**Results for films with (010) faces: density of states near the Fermi level and work function**

Here we collect density of states near the Fermi level and work function of 11 films with (010) faces, each value calculated with PBEsol using SIESTA 5.4.2. Before these calculations, another method, PBE, relaxes the crystal structures.

```
crystal       crystal structure    film  DOS within 0.2 eV of the Fermi level (states/eV per atom)  work function (eV)
TiTa(010)                  Cmmm  18.6 Å                                                      1.771               4.117
TiW(010)                   Cmmm  11.4 Å                                                      1.437               4.113
TiNbMo2(010)               Imm2   4.5 Å                                                      1.379               4.071
HfTiN(010)                 Cmmm  11.3 Å                                                      0.830               3.144
FeCoB2(010)              Pmc2_1   7.9 Å                                                      0.778               4.520
Mo2C(010)                  Pbcn   6.1 Å                                                      0.772               3.920
WMo(010)                   Cmmm  11.2 Å                                                      0.756               4.415
NiPtSi2(010)             Pmc2_1   5.9 Å                                                      0.637               4.674
NiPtGe2(010)             Pmc2_1  12.1 Å                                                      0.524               4.690
Ta3CN2(010)                Ama2   9.1 Å                                                      0.492               4.437
TiVO4(010)                 Cmmm  13.1 Å                                                      0.381               5.321
```

We see a general tendency for a larger work function to go with a lower density of states near the Fermi level. Not every pair follows the pattern. For TiTa(010) and HfTiN(010), the work functions are 4.117 eV and 3.144 eV, so TiTa(010) has the larger work function, yet the densities of states near the Fermi level are 1.771 states/eV per atom and 0.830 states/eV per atom, and the density of states near the Fermi level of TiTa(010) is the higher one.